The table lists density of states near the Fermi level and distance to the site's neighbours for 6 point defects in crystals that contain sulfur. We compute all values with PBEsol in CP2K.

| crystal | crystal structure | defect | DOS within 0.4 eV of the Fermi level (states/eV per atom) | mean distance to neighbours (Å) |
|---|---|---|---|---|
| TaPbS2 | P6_3/mmc | Bi-doped, cell of 32 atoms | 0.29 | 2.917 |
| ZnCuTeS | R3m | 25% Sb | 0.41 | 2.672 |
| NbWTe2S2 | – | 25% Ta, sheet | 0.66 | 2.616 |
| Mo4Te5S3 | – | 10% As, sheet | 0.39 | 2.567 |
| NbSeS | – | 14.3% P, sheet | 0.68 | 2.475 |
| NiS | NiAs type | 16.7% Cu | 0.68 | 2.447 |

The density of states near the Fermi level and the distance to the site's neighbours tend to move in opposite directions: a higher density of states near the Fermi level usually comes with a smaller distance to the site's neighbours. Not every pair follows the pattern. For ZnCuTeS with 25% Sb and Mo4Te5S3 with 10% As, the densities of states near the Fermi level are 0.41 states/eV per atom and 0.39 states/eV per atom, so ZnCuTeS with 25% Sb has the higher density of states near the Fermi level, yet the distances to the site's neighbours are 2.672 Å and 2.567 Å, and the distance to the site's neighbours of ZnCuTeS with 25% Sb is the larger one.